### Calculated density of states near the Fermi level and work function of films that contain palladium

Calculations with WC in GPAW 26.7.0 were carried out for 9 films that contain palladium. The resulting density of states near the Fermi level and work function are summarized in the table. The calculations were carried out on structures that had already been relaxed with PBEsol.

```
crystal           crystal structure                     film  DOS within 0.2 eV of the Fermi level (states/eV per atom)  work function (eV)
AgAuPd(0001)                      –  14 Å, Pd at the surface                                                      0.458                 5.3
Cu3Pd(001)                        –  14 Å, Pd at the surface                                                      0.460                 5.3
Au3Pd(100)                   I4/mmm                    8.1 Å                                                      0.337                 5.2
PdPtSi2(100)                 Pmn2_1                    7.1 Å                                                      0.380                 4.8
PdPtTe2(11-20)                P-3m1                   10.5 Å                                                      0.587                 4.7
Co3NiPd(001)                      –   8 Å, Ni at the surface                                                      1.336                 4.6
ZrAuPd(110)                       –  10 Å, Pd at the surface                                                      0.567                 4.2
Hf3Pd3Si2Pb(001)                  –  11 Å, Pb at the surface                                                      0.536                 4.1
Zr2Pd(100)                   I4/mmm                    6.6 Å                                                      1.040                 3.5
```

Across the table, a larger work function mostly coincides with a lower density of states near the Fermi level. An exception to this tendency is provided by Cu3Pd(001) and PdPtSi2(100): Cu3Pd(001) has the larger work function of the two (5.3 eV against 4.8 eV), yet its density of states near the Fermi level (0.460 states/eV per atom) is higher than that of PdPtSi2(100) (0.380 states/eV per atom).